### Density, minimum direct gap and volume per atom of crystals of space group P4/nmm, calculated values

The table lists the density, minimum direct gap and volume per atom of 16 crystals of space group P4/nmm, calculated with rev-vdW-DF2 in VASP. The mean atomic mass follows from the formula alone and does not depend on the calculations.

```
crystal  density (g/cm³)  minimum direct gap (eV)  mean atomic mass (u)  volume per atom (Å³)
BaSnO2             6.054                      2.3                  72.0                 19.75
BaGeF4             4.941                      4.0                  47.7                 16.02
Bi2S2O             7.528                      0.9                  99.6                 21.97
BiBrO              7.965                      2.3                 101.6                 21.19
RbLiSe             3.619                      2.4                  57.1                 26.22
MgSn2O3            4.863                      1.7                  51.6                 17.63
BaGeCl4            3.642                      2.9                  58.6                 26.73
GeSnF4             4.859                      2.8                  44.6                 15.23
Pb2TeSe            8.047                      0.4                 155.2                 32.03
Zn3Se2S            4.989                      1.6                  64.4                 21.42
CaClF              3.076                      5.6                  31.5                 17.01
LiHO               1.496                      4.1                   8.0                  8.86
SnPbO2             7.694                      1.7                  89.5                 19.31
SrClF              3.992                      5.8                  47.4                 19.70
KLiSe              2.861                      2.6                  41.7                 24.19
Bi2Te2O            8.050                      0.7                 137.8                 28.43
```

The volume per atom is largest for Pb2TeSe (32.03 Å³) and smallest for LiHO (8.86 Å³). The mean atomic mass mostly increases together with the volume per atom. KLiSe departs from this trend. Its volume per atom is larger than that of SnPbO2 (24.19 Å³ against 19.31 Å³), yet its mean atomic mass is lower (41.7 u against 89.5 u). A second exception is found for BaGeCl4 and BiBrO. BaGeCl4 has the larger volume per atom of the two (26.73 Å³ against 21.19 Å³), yet its mean atomic mass is lower than that of BiBrO (58.6 u against 101.6 u). For the 4 crystals that contain selenium, the mean volume per atom is 25.96 Å³. The remaining crystals average 19.32 Å³.